# Table: substitution energy and gap between filled and empty levels of molybdenum-doped crystals

Each row of the table is one of 8 molybdenum-doped crystals. The columns hold substitution energy and gap between filled and empty levels, and these were computed in VASP with PBE+D3(BJ).

| crystal | crystal structure | defect | substitution energy (eV) | gap between filled and empty levels (eV) |
|---|---|---|---|---|
| W4Se7S | P3m1 | Mo-doped, cell of 36 atoms | -0.30 | 0.7 |
| W4TeS7 | P3m1 | Mo-doped, cell of 36 atoms | -0.20 | 0.4 |
| W4Te3S5 | P3m1 | Mo-doped, cell of 36 atoms | -0.22 | 0.0 |
| VAsO5 | Pmn2_1 | Mo-doped, cell of 28 atoms | -4.02 | 0.3 |
| WS2 | R3m | Mo-doped, cell of 48 atoms | -0.20 | 0.9 |
| WTeSe | P6_3mc | Mo-doped, −1.5% biaxial strain in the (0001) plane, cell of 24 atoms | -0.51 | 0.7 |
| W3SeS5 | Cm | Mo-doped, cell of 27 atoms | -0.24 | 0.9 |
| WSeS | P-6m2 | Mo-doped, cell of 36 atoms | -0.39 | 0.5 |

It helps to look at a subset. Among the crystals, 4 contain selenium. Their mean gap between filled and empty levels is 0.7 eV, against 0.4 eV for the remaining ones. We find no clear trend connecting gap between filled and empty levels and substitution energy for these crystals.

The defects are neutral. Their energies are for atoms exchanged with the pure elements.